# Table of density of states near the Fermi level and volume per atom for crystals of space group P4/mmm

The table below lists the density of states near the Fermi level and volume per atom of 19 crystals of space group P4/mmm, all calculated with PBEsol in VASP.

| crystal | DOS within 0.2 eV of the Fermi level (states/eV per atom) | volume per atom (Å³) |
|---|---|---|
| ThPb | 0.74 | 28.9 |
| La6AlSn | 1.36 | 29.8 |
| ZnSnS2 | 0.22 | 19.8 |
| K2WSnO6 | 0.08 | 12.8 |
| CsScBr2Cl | 0.53 | 29.2 |
| Nb2Cu | 0.69 | 17.5 |
| LaInN2 | 0.34 | 15.7 |
| HfNiPb5 | 0.63 | 24.8 |
| LiPb | 0.34 | 21.6 |
| Al4Ni3Pt | 0.41 | 12.4 |
| BaYMn2O5 | 0.29 | 12.3 |
| NbAlIr2 | 0.46 | 14.5 |
| ZrSiCN | 0.17 | 11.0 |
| BaTaPO2 | 0.21 | 16.9 |
| NiMoSi2 | 0.37 | 12.4 |
| CdSb | 0.47 | 27.0 |
| MgScHC | 0.14 | 11.5 |
| AlTlAs2 | 0.39 | 21.4 |
| Sc6CdB2Sb | 0.75 | 19.6 |

As a rule, though with exceptions, the density of states near the Fermi level is higher where the volume per atom is larger. Compare ZnSnS2 and Al4Ni3Pt: ZnSnS2 has a volume per atom of 19.8 Å³ and Al4Ni3Pt one of 12.4 Å³, so ZnSnS2 has the larger volume per atom. Its density of states near the Fermi level is lower, though: 0.22 states/eV per atom for ZnSnS2, 0.41 states/eV per atom for Al4Ni3Pt. CdSb and Sc6CdB2Sb are another exception: CdSb has the larger volume per atom (27.0 Å³ against 19.6 Å³), yet its density of states near the Fermi level is lower (0.47 states/eV per atom against 0.75 states/eV per atom). Mean volume per atom: 25.1 Å³ for the 3 crystals that contain lead, 17.7 Å³ for all others. ZnSnS2 and Sc6CdB2Sb have nearly the same volume per atom (19.8 Å³ and 19.6 Å³) but clearly different values of density of states near the Fermi level: 0.22 states/eV per atom and 0.75 states/eV per atom. La6AlSn has the largest volume per atom in the table at 29.8 Å³, and ZrSiCN the smallest at 11.0 Å³.